## Mean nearest-neighbour distance and formation energy across crystals that contain aluminium

Here we have 6 crystals that contain aluminium, and for each one the table lists the mean nearest-neighbour distance and formation energy, which we calculated with PET-OMat-S in UPET.

| crystal | mean nearest-neighbour distance (Å) | formation energy (eV/atom) |
|---|---|---|
| Al4Ga4P3N5 (I-42m) | 2.0495 | −0.61 |
| AlBN2 (P-4m2) | 1.7034 | −1.02 |
| AlAgPtRh (Pmmm) | 2.7183 | −0.40 |
| AlIn4SbAs4 (P1) | 2.6050 | −0.24 |
| Sc2Al3InN6 (C2/m) | 2.0041 | −1.04 |
| Al5Co3Rh2 (P-6m2) | 2.5791 | 0.01 |

Among these crystals, Al5Co3Rh2 has the highest formation energy, 0.01 eV/atom, while Sc2Al3InN6 has the lowest, −1.04 eV/atom. A crystal with a higher formation energy here usually also has a larger mean nearest-neighbour distance, though it isn't a strict rule. If you compare Al5Co3Rh2 with AlAgPtRh, it goes against the trend. Al5Co3Rh2 has the higher formation energy (0.01 eV/atom against −0.40 eV/atom), and still its mean nearest-neighbour distance (2.5791 Å) is smaller than that of AlAgPtRh (2.7183 Å). Averaged over the 3 crystals that contain nitrogen, the formation energy is −0.89 eV/atom, while the others come to −0.21 eV/atom. These calculations do not settle whether the crystals can be made. Some of them have only ever existed on paper.